Point defects in crystals that contain oxygen: calculated maximum gap near the Fermi level and distance to the site's neighbours

We report the maximum gap near the Fermi level and distance to the site's neighbours of 10 point defects in crystals that contain oxygen. All values were obtained from HSE06 calculations performed with VASP.

```
crystal,crystal structure,defect,max. gap near the Fermi level (eV),mean distance to neighbours (Å)
Bi2SeO2,I4/mmm,20% Te,1.0,3.578
Sr2TiO4,I4/mmm,12.5% Se,3.2,3.025
Ba5Ta4O15,P-3m1,"As-doped, cell of 24 atoms",1.2,2.601
SrSnO3,Imma,16.7% S,2.2,2.476
BaSnO3,cubic perovskite,16.7% S,1.3,2.458
SnO2,P4_2/mnm,"Ge-doped, cell of 24 atoms",1.7,2.295
Sc2Si2O7,C2/m,"Y-doped, cell of 33 atoms",6.5,2.279
Ta2O5,Cmmm,25% Bi,2.6,2.059
YGaO3,P6_3cm,"Zn-doped, cell of 30 atoms",3.6,2.033
YVO4,I4_1/amd,16.7% Ta,4.7,1.835
```

The maximum gap near the Fermi level generally runs counter to the distance to the site's neighbours, being smaller in crystals whose distance to the site's neighbours is larger. One departure from the trend concerns Sr2TiO4 with 12.5% Se and BaSnO3 with 16.7% S: the distance to the site's neighbours of Sr2TiO4 with 12.5% Se is larger (3.025 Å versus 2.458 Å), yet its maximum gap near the Fermi level (3.2 eV) is larger than that of BaSnO3 with 16.7% S (1.3 eV). Crystals that contain tin, 3 in number, show a mean maximum gap near the Fermi level of 1.7 eV, whereas the others show a mean of 3.3 eV.